## Density, band gap and lattice parameter a of crystals with the zinc-blende structure

Using SCAN in VASP, we calculated the density, band gap and lattice parameter a of 7 crystals with the zinc-blende structure, and the results are listed below. Unlike the other columns, the mean atomic mass comes straight from the formula rather than from the calculations.

```
crystal  density (g/cm³)  band gap (eV)  mean atomic mass (u)   a (Å)
ZnS                4.180           2.71                 48.72  5.3699
ZrC                5.221           0.73                 51.62  5.0831
ZnSe               5.339           1.83                 72.18  5.6418
ZnTe               5.688           1.62                 96.49  6.0853
ZnN                5.692           0.00                 39.69  4.5248
ZnO                5.730           1.06                 40.69  4.5522
MnN                6.071           0.30                 34.47  4.2253
```

A larger lattice parameter a mostly comes with a higher mean atomic mass in this table, though not in every case. Counterexample: ZnS, lattice parameter a 5.3699 Å, mean atomic mass 48.72 u, against ZrC, lattice parameter a 5.0831 Å, mean atomic mass 51.62 u. The lattice parameter a is larger for ZnS, the mean atomic mass lower. The largest lattice parameter a in the table belongs to ZnTe (6.0853 Å). The smallest lattice parameter a belongs to MnN (4.2253 Å).